Listed below are 12 films that contain tin with their ionisation energy and minimum direct gap. These are calculated values, obtained with r2SCAN+rVV10 in VASP 6.6.1. The crystal structures had been relaxed beforehand with PBEsol.

| crystal | crystal structure | film | ionisation energy (eV) | minimum direct gap (eV) |
|---|---|---|---|---|
| SnC(11-20) | wurtzite | 7.1 Å, H-capped | 4.951 | 2.885 |
| BaCaSn2S4(010) | – | 12 Å, Ca at the surface | 4.520 | 2.143 |
| Ge2SnSe2S(11-20) | P3m1 | 4.0 Å | 5.083 | 1.601 |
| SnSe2(110) | I-42d | 10.2 Å | 6.176 | 1.416 |
| Si2GeSn(11-20) | R3m | 8.2 Å, H-capped | 4.721 | 1.396 |
| SiSn(100) | Ama2 | 8.4 Å, H-capped | 4.765 | 1.240 |
| Sn4PbSe5(110) | I4/mmm | 6.0 Å | 4.041 | 0.825 |
| ZnSnSb2(110) | I-42d | 8.9 Å | 4.698 | 0.747 |
| MgSnN2(11-20) | R3m | 6.8 Å | 5.310 | 0.671 |
| PbSnS2(100) | C2/m | 20.6 Å | 4.303 | 0.631 |
| Ge4SnTe5(010) | Cm | 4.2 Å | 4.449 | 0.551 |
| Cu2SnS3(010) | Cc | 17.2 Å | 5.098 | 0.200 |

As far as this table shows, the ionisation energy gives no clear indication of the minimum direct gap. For BaCaSn2S4(010) and Ge4SnTe5(010), the ionisation energy hardly differs (4.520 eV against 4.449 eV), while the minimum direct gap differs clearly (2.143 eV against 0.551 eV).